### Calculated maximum shift of a host atom and defect formation energy of zinc vacancies

The table below gives maximum shift of a host atom and defect formation energy for 9 zinc vacancies, calculated with MACE-MPA-0 using MACE 0.3.16.

```
crystal	crystal structure	defect	max. shift of a host atom (Å)	defect formation energy (eV)
CaMgZnO3	P3m1	Zn vacancy, cell of 23 atoms	0.309	4.630
ZnSiO3	C2/m	Zn vacancy, cell of 29 atoms	0.291	5.239
MgZnO2	R3m	Zn vacancy, cell of 27 atoms	0.253	4.595
Mg2ZnCdTe4	P3m1	Zn vacancy, cell of 31 atoms	0.220	1.733
Zn2TeSe	P3m1	Zn vacancy (next to 1 Se and 3 Te), +3% biaxial strain in the (0001) plane, cell of 35 atoms	0.185	1.950
MgZn3HgS5	R3m	Zn vacancy (site 3 of 3), cell of 29 atoms	0.145	3.614
Zn3Cd2S5	R3m	Zn vacancy (site 2 of 3), cell of 29 atoms	0.105	3.622
Mg3ZnO4	R-3m	Zn vacancy, cell of 31 atoms	0.088	3.565
ZnSb2O6	P4_2/mnm	Zn vacancy, cell of 35 atoms	0.088	5.904
```

The defect formation energy ranges from 1.733 eV for the Zn vacancy in Mg2ZnCdTe4 to 5.904 eV for the Zn vacancy in ZnSb2O6. Within this set, there is no clear link between defect formation energy and maximum shift of a host atom. The 5 crystals that contain oxygen have a mean defect formation energy of 4.787 eV. The others have a mean of 2.730 eV. The defects are neutral. Their energies are given for atoms exchanged with the pure elements.